## On the work function, mean nearest-neighbour distance and density of states near the Fermi level of films with (010) faces that contain silicon

For 9 films with (010) faces that contain silicon, work function, mean nearest-neighbour distance and density of states near the Fermi level were calculated with r2SCAN in the unnamed plane-wave code and are tabulated below.

| crystal | crystal structure | film | work function (eV) | mean nearest-neighbour distance (Å) | DOS within 0.2 eV of the Fermi level (states/eV per atom) |
|---|---|---|---|---|---|
| Ba3Al2Si2(010) | – | 10 Å, Ba at the surface | 2.78 | 2.88 | 0.638 |
| TiSi(010) | – | 8 Å, Ti at the surface | 3.53 | 2.63 | 0.729 |
| Ti2SiGe(010) | C2/m | 3.7 Å | 3.86 | 2.61 | 1.048 |
| Zr3PtRuW2Si2(010) | – | 12 Å, Pt at the surface | 4.16 | 2.59 | 0.644 |
| TiVSi4(010) | Amm2 | 6.9 Å | 4.57 | 2.44 | 0.449 |
| NiPdSi2(010) | Pmc2_1 | 17.8 Å | 4.29 | 2.33 | 0.389 |
| Ni2Pd4Si3(010) | Amm2 | 5.3 Å | 4.71 | 2.32 | 0.296 |
| Co2PdPtSi4(010) | – | 12 Å, Pd at the surface | 4.34 | 2.28 | 0.265 |
| CoNi2IrSi4(010) | – | 12 Å, Ir at the surface | 4.55 | 2.27 | 0.395 |

Where the work function is larger, the mean nearest-neighbour distance is usually smaller. Compared with Co2PdPtSi4(010), TiVSi4(010) has a larger work function (4.57 eV, 4.34 eV) and still a larger mean nearest-neighbour distance (2.44 Å, 2.28 Å).